## A table of change in volume per atom and distance to the site's neighbours for point defects in crystals that contain hafnium

Below are the change in volume per atom and distance to the site's neighbours of 8 point defects in crystals that contain hafnium. All values were calculated with PET-OMat-S in UPET.

| crystal | crystal structure | defect | change in volume (%) | mean distance to neighbours (Å) |
|---|---|---|---|---|
| Hf2Ag | I4/mmm | 10% Sc | 0.18 | 3.1049 |
| HfSnTe4 | Imma | 12.5% Cl | 1.55 | 2.9229 |
| HfMoN2 | P-6m2 | 25% Zr | 0.43 | 2.2812 |
| ZrHfN2 | C2/m | 12.5% C | 1.01 | 2.2722 |
| HfTi2N3 | P-3m1 | 25% Mo | 0.66 | 2.1931 |
| Zr3HfO8 | P-4m2 | In-doped, cell of 48 atoms | 1.33 | 2.1381 |
| ZrHf2TiO8 | I-4 | Nb-doped, cell of 24 atoms | 0.02 | 1.9756 |
| HfSiO4 | I4_1/amd | Zn-doped, cell of 48 atoms | 1.78 | 1.8578 |

Among these crystals, the distance to the site's neighbours is largest for Hf2Ag with 10% Sc (3.1049 Å) and smallest for Zn-doped HfSiO4 (1.8578 Å). No clear connection between the distance to the site's neighbours and the change in volume per atom can be seen in this table. For the 3 crystals that contain oxygen, the mean distance to the site's neighbours comes to 1.9905 Å. The remaining crystals have a mean of 2.5549 Å.